### Comparing mean nearest-neighbour distance, density, minimum optical phonon frequency and maximum zone-centre phonon frequency without LO shift among crystals of space group P-43m

The table below lists the calculated mean nearest-neighbour distance, density, minimum optical phonon frequency and maximum zone-centre phonon frequency without LO shift of 18 crystals of space group P-43m, obtained with PET-OMat-S in UPET 0.3.1.

```
crystal     mean nearest-neighbour distance (Å)  density (g/cm³)  min. optical phonon at Γ (cm⁻¹)  max. phonon at Γ, no LO shift (cm⁻¹)
Co4OsN4                                    1.94            8.701                             63.0                                 688.2
Ta3SiGe4                                   2.47            7.277                            -61.1                                 306.3
Fe4As                                      2.26            6.372                            -91.3                                 364.5
V4Ni4Si3Sn                                 2.38            6.142                            129.9                                 359.9
TaCu3Se4                                   2.46            6.116                             69.3                                 267.5
SiSn3C4                                    2.03            6.099                            139.9                                 660.5
Ga3SbN4                                    2.04            5.927                            101.0                                 539.0
Sn7C                                       2.52            5.668                             40.7                                 405.5
In4As3P                                    2.63            5.147                             54.4                                 278.5
Mg3Fe3As4                                  2.45            4.843                             84.3                                 292.3
Ga4As3P                                    2.44            4.813                             72.9                                 320.4
In3BP4                                     2.24            4.544                             72.5                                 536.1
Mg3Ag2Se4                                  2.66            4.306                             36.1                                 268.4
Al4Sb3N                                    2.26            4.297                             80.8                                 451.6
Sc3GaN4                                    2.05            3.882                            201.5                                 616.5
Zn3BeS4                                    2.23            3.712                             93.5                                 481.6
Mg4MnN4                                    2.08            3.069                            143.4                                 591.8
Ca4GeBr4                                   2.95            2.812                             45.4                                 211.5
```

In this set the maximum zone-centre phonon frequency without LO shift and the mean nearest-neighbour distance pull in opposite directions: where the maximum zone-centre phonon frequency without LO shift is higher, the mean nearest-neighbour distance is mostly smaller. Still, there are departures from the trend, such as Sn7C and Mg3Fe3As4. Here Sn7C has the higher maximum zone-centre phonon frequency without LO shift, at 405.5 cm⁻¹ against 292.3 cm⁻¹, while its mean nearest-neighbour distance is larger, at 2.52 Å against 2.45 Å.

The phonon frequencies below follow the usual convention, with imaginary frequencies written as negative numbers. A structure with such a value is not stable in the form shown.